## Crystals that contain lead and their calculated formation energy, mean nearest-neighbour distance and minimum direct gap

The table lists the formation energy, mean nearest-neighbour distance and minimum direct gap of 13 crystals that contain lead, as calculated with r2SCAN+rVV10 in VASP.

| crystal | structure | formation energy (eV/atom) | mean nearest-neighbour distance (Å) | minimum direct gap (eV) |
|---|---|---|---|---|
| Ge3PbS4 | Pm | −0.41 | 2.45 | 1.479 |
| ZnPbSe2 | Cm | −0.54 | 2.51 | 1.366 |
| SnPbSe2 | Amm2 | −0.55 | 2.77 | 0.815 |
| ZnPbTeSe | P3m1 | −0.45 | 2.63 | 1.579 |
| ZnCdPb2O4 | P4mm | −1.21 | 2.18 | 1.854 |
| Pb4TeSe3 | P4mm | −0.62 | 3.04 | 0.386 |
| CdPbSeS | R3m | −0.65 | 2.82 | 1.696 |
| Ag2PbPI | P3m1 | −0.19 | 2.67 | 1.039 |
| TiSnPb2O6 | P4/mmm | −2.18 | 2.13 | 2.166 |
| SnPb3O4 | I4mm | −1.41 | 2.23 | 2.123 |
| ScPbPI2 | P-6m2 | −0.71 | 2.95 | 1.136 |
| PbICl | Pnma | −1.23 | 3.09 | 3.224 |
| HfTiPb2O6 | P4/mmm | −2.76 | 2.14 | 1.976 |

The minimum direct gap broadly runs against the formation energy: where the formation energy is higher, the minimum direct gap is mostly smaller. An exception is found in Ge3PbS4 and Pb4TeSe3: although the formation energy of Ge3PbS4 is higher (−0.41 eV/atom against −0.62 eV/atom), its minimum direct gap is larger than that of Pb4TeSe3 (1.479 eV against 0.386 eV).

Whether all of these crystals can actually be made is not settled by calculations of this kind, and some exist only on paper.